**Crystals of space group I-43m: calculated lattice parameter a, band gap on the k-point mesh and net spin moment per atom**

Calculations with PBE+U in VASP supplied the lattice parameter a, band gap on the k-point mesh and net spin moment per atom shown here for 9 crystals of space group I-43m. A gap below 0.1 eV counts as zero.

| crystal | a (Å) | gap on the k-point mesh (eV) | net moment per atom (μB) |
|---|---|---|---|
| Co3As4O6F6 | 8.135 | 2.43 | 0.2 |
| Co3Sb4O6F6 | 8.290 | 2.35 | 0.2 |
| Mn3As4O6F6 | 8.426 | 1.47 | 0.3 |
| Na10GdSn12 | 11.292 | 0.00 | 0.3 |
| Mg3Cr4O6F6 | 8.098 | 2.21 | 0.6 |
| Fe3Sb4O6F6 | 8.410 | 1.57 | 0.6 |
| Eu4LuMg24 | 11.487 | 0.00 | 1.0 |
| Eu6Pd6P17 | 10.516 | 0.00 | 1.4 |
| Eu3Au4Sn4 | 8.582 | 0.00 | 1.9 |

Averaged over the 5 crystals that contain oxygen, the band gap on the k-point mesh is 2.01 eV. For the rest, it is 0.00 eV. As a rule, though not always, the entries with a larger lattice parameter a show a smaller band gap on the k-point mesh. For Co3As4O6F6 (lattice parameter an 8.135 Å, band gap on the k-point mesh 2.43 eV) and Mg3Cr4O6F6 (lattice parameter an 8.098 Å, band gap on the k-point mesh 2.21 eV), the tendency fails: the larger lattice parameter a belongs to Co3As4O6F6, yet its band gap on the k-point mesh is larger.